### Summary: density of states near the Fermi level, mean nearest-neighbour distance and formation energy of crystals of space group I4mm

Using the unnamed code with LDA, I calculated the density of states near the Fermi level, mean nearest-neighbour distance and formation energy of 13 crystals of space group I4mm, and these are the values.

<table>
<tr><th>crystal</th><th>DOS within 0.2 eV of the Fermi level (states/eV per atom)</th><th>mean nearest-neighbour distance (Å)</th><th>formation energy (eV/atom)</th></tr>
<tr><td>KNa3Ga6</td><td>0.08</td><td>2.7233</td><td>−0.1235</td></tr>
<tr><td>Al6CuIrMo</td><td>0.41</td><td>2.4951</td><td>−0.1796</td></tr>
<tr><td>Al6CuRuMo</td><td>0.40</td><td>2.4899</td><td>−0.0527</td></tr>
<tr><td>Al6CoCuMo</td><td>0.45</td><td>2.4377</td><td>−0.0753</td></tr>
<tr><td>Co2Ni2Pd</td><td>1.17</td><td>2.4276</td><td>0.0603</td></tr>
<tr><td>InBiTeO2</td><td>0.18</td><td>2.4252</td><td>−1.1061</td></tr>
<tr><td>InBiSeO2</td><td>0.17</td><td>2.3805</td><td>−1.1531</td></tr>
<tr><td>GaBiTeO2</td><td>0.19</td><td>2.3207</td><td>−1.0438</td></tr>
<tr><td>TiCoNiSi6</td><td>0.33</td><td>2.3180</td><td>−0.4971</td></tr>
<tr><td>AlBiTeO2</td><td>0.09</td><td>2.2356</td><td>−1.4994</td></tr>
<tr><td>SrLaCuO4</td><td>0.25</td><td>2.0666</td><td>−2.5798</td></tr>
<tr><td>SrGdCuO4</td><td>0.26</td><td>2.0322</td><td>−2.5599</td></tr>
<tr><td>SrEuCuO4</td><td>1.12</td><td>2.0318</td><td>−2.3790</td></tr>
</table>

Of all entries, KNa3Ga6 shows the largest mean nearest-neighbour distance, at 2.7233 Å, while the smallest mean nearest-neighbour distance belongs to SrEuCuO4, at 2.0318 Å. Broadly, the mean nearest-neighbour distance rises with the formation energy across the table, though not in every case. One exception is Co2Ni2Pd: its formation energy is higher than that of KNa3Ga6 (0.0603 eV/atom against −0.1235 eV/atom), yet its mean nearest-neighbour distance is smaller (2.4276 Å against 2.7233 Å). I also see the tendency broken for Al6CoCuMo against Al6CuIrMo. With −0.0753 eV/atom, Al6CoCuMo has a higher formation energy than Al6CuIrMo (−0.1796 eV/atom), while its mean nearest-neighbour distance (2.4377 Å) is smaller than that of Al6CuIrMo (2.4951 Å). Replacing one element by the next in its group, as in AlBiTeO2 2.2356 Å, GaBiTeO2 2.3207 Å, InBiTeO2 2.4252 Å, raises the mean nearest-neighbour distance at each step.